Table of density and minimum optical phonon frequency for crystals that contain antimony

Below are the density and minimum optical phonon frequency of 10 crystals that contain antimony. The calculations used LDA as implemented in CP2K.

| crystal | structure | density (g/cm³) | min. optical phonon at Γ (cm⁻¹) |
|---|---|---|---|
| AlSb2P3 | P-3m1 | 5.17 | -30 |
| Bi2SbTe3 | P3m1 | 7.88 | 20 |
| In4SbAs2P | P3m1 | 5.57 | 30 |
| AlIn3Sb3N | R3m | 5.90 | 38 |
| GaIn3Sb4 | P-43m | 5.80 | 39 |
| In3Sb2P | Imm2 | 5.61 | 41 |
| AlIn3Sb3P | R3m | 5.33 | 42 |
| Al2InSb2As | Cm | 4.85 | 51 |
| Ga2SbP | R-3m | 6.25 | 73 |
| Ga2InSbN4 | P-42m | 6.46 | 88 |

In this table the minimum optical phonon frequency and the density show no clear relation. The density is highest for Bi2SbTe3, at 7.88 g/cm³, and lowest for Al2InSb2As, at 4.85 g/cm³. A negative frequency in the table stands for an imaginary frequency. It means that the structure is not stable in this form.